# Band gap and lattice parameter c of crystals of space group R-3c that contain oxygen

Below are the band gap and lattice parameter c for 10 crystals of space group R-3c that contain oxygen, calculated with r2SCAN as implemented in the unnamed code. The mean atomic mass given in the table is derived from the formula alone.

```
crystal  mean atomic mass (u)  band gap (eV)    c (Å)
Al2O3                   20.39            7.1  12.9951
ScMnO3                  29.58            0.0  12.8756
TaCuO3                  58.50            0.9  14.1314
CoCO3                   23.79            1.5  14.8090
FeBO3                   22.93            0.8  14.5218
Ga2O3                   37.49            3.6  13.4416
In2O3                   55.53            1.8  14.5620
LaRhO3                  57.96            0.9  12.9955
Cs6Cl4O                 86.84            2.5  16.8046
GaInO3                  46.51            2.1  13.1694
```

Comparing the lattice parameter c with the band gap row by row, no consistent pattern shows up. Going down the group in the series Al2O3 7.1 eV, Ga2O3 3.6 eV, In2O3 1.8 eV, the band gap falls at every step.

Al2O3 and LaRhO3 have nearly the same lattice parameter c (12.9951 Å and 12.9955 Å), yet their band gap differs clearly, at 7.1 eV and 0.9 eV. Of all the entries, Al2O3 shows the largest band gap (7.1 eV) and ScMnO3 the smallest (0.0 eV).